Calculated maximum atomic spin moment, density and mean nearest-neighbour distance for crystals of three elements

This memo covers 9 crystals of three elements. For each one the table gives the maximum atomic spin moment, density and mean nearest-neighbour distance, calculated with PBEsol in VASP 6.6.1.

```
crystal   structure  max. spin moment of an atom (μB)  density (g/cm³)  mean nearest-neighbour distance (Å)
YFeO3          R-3c                              2.40             6.15                                1.985
ZrCrO3         Pnma                              3.51             5.49                                1.997
Mn2PCl           Cm                              3.39             5.06                                2.240
FeCo6Pt      P4/mmm                              2.54            11.24                                2.477
Co2NiSn     Heusler                              1.06             9.82                                2.531
MnNi6Pt5     P4/mmm                              3.32            15.14                                2.573
MnFePd2        Pmmm                              3.55             9.96                                2.646
Mg2MnSe3       Immm                              4.21             4.77                                2.689
Eu2ZnCd      P4/mmm                              6.56             7.69                                3.201
```

Eu2ZnCd has the largest maximum atomic spin moment in the table, at 6.56 μB, and Co2NiSn the smallest maximum atomic spin moment, at 1.06 μB. Mean nearest-neighbour distance and maximum atomic spin moment broadly move together. Most crystals with a larger mean nearest-neighbour distance also have a larger maximum atomic spin moment. One exception is Co2NiSn: its mean nearest-neighbour distance is larger than that of ZrCrO3 (2.531 Å against 1.997 Å), yet its maximum atomic spin moment is smaller (1.06 μB against 3.51 μB).